The table lists the density of states near the Fermi level and basal-plane phonon-limited resistivity at 300 K of 11 crystals that contain yttrium, calculated with PBEsol in the unnamed code.

```
crystal  structure  DOS within 0.2 eV of the Fermi level (states/eV per atom)  basal-plane phonon-limited resistivity at 300 K (μΩ cm)
Y6O          P-31m                                                       1.40                                                     94.0
Lu2Y2O      P4/mmm                                                       1.06                                                     51.7
Y3Mg2Al      P-3m1                                                       0.99                                                     53.0
Y3Mg2In      P-3m1                                                       0.96                                                     55.3
Y2C           R-3m                                                       0.93                                                     39.3
Y3Mg2Sn      P-3m1                                                       0.74                                                     66.7
YNi2B2C     I4/mmm                                                       0.48                                                     26.3
YSi2          R-3m                                                       0.43                                                     12.3
YIr2Si2     I4/mmm                                                       0.34                                                     25.0
Li2YB2C     I4/mmm                                                       0.31                                                     27.9
Y3Sb2S       P-3m1                                                       0.29                                                     31.4
```

Crystals with a higher density of states near the Fermi level tend to have a higher basal-plane phonon-limited resistivity at 300 K as well. Compared with Y3Mg2Sn, Lu2Y2O has a higher density of states near the Fermi level, 1.06 states/eV per atom against 0.74 states/eV per atom, and nevertheless a lower basal-plane phonon-limited resistivity at 300 K, 51.7 μΩ cm against 66.7 μΩ cm. With 1.40 states/eV per atom, Y6O shows the highest density of states near the Fermi level. Y3Sb2S shows the lowest, with 0.29 states/eV per atom.